This table contains defect formation energy, density of states near the Fermi level, outward shift of the neighbours and maximum shift of a host atom of 8 niobium vacancies. The values come from r2SCAN calculations run in the unnamed plane-wave code.

| crystal | crystal structure | defect | defect formation energy (eV) | DOS within 0.4 eV of the Fermi level (states/eV per atom) | mean outward shift of neighbours (Å) | max. shift of a host atom (Å) |
|---|---|---|---|---|---|---|
| Nb2MoN3 | Cmcm | Nb vacancy, cell of 35 atoms | 0.61 | 0.21 | 0.10 | 0.11 |
| Nb6BiSb | Pm-3 | Nb vacancy, cell of 31 atoms | 2.37 | 0.63 | 0.01 | 0.10 |
| TaNb3N4 | Imm2 | Nb vacancy (site 1 of 2), cell of 31 atoms | 2.41 | 0.25 | 0.04 | 0.07 |
| NbN | WC type | Nb vacancy, cell of 53 atoms | 3.82 | 0.15 | 0.11 | 0.12 |
| Ta2NbC3 | P-3m1 | Nb vacancy, cell of 23 atoms | 4.17 | 0.26 | 0.04 | 0.12 |
| Ta2NbN3 | P3 | Nb vacancy (3-fold site), cell of 35 atoms | 4.89 | 0.21 | 0.03 | 0.04 |
| Nb2C | CdI2 type | Nb vacancy, −1% biaxial strain in the (0001) plane, cell of 26 atoms | 4.94 | 0.49 | 0.06 | 0.06 |
| HfTaNbC3 | Imm2 | Nb vacancy, cell of 29 atoms | 5.17 | 0.24 | 0.09 | 0.12 |

In this table, defect formation energy and outward shift of the neighbours appear unrelated. The highest defect formation energy in the table belongs to the Nb vacancy in HfTaNbC3 (5.17 eV), the lowest to the Nb vacancy in Nb2MoN3 (0.61 eV). Defect energies are for neutral defects, with atoms exchanged against the pure elements.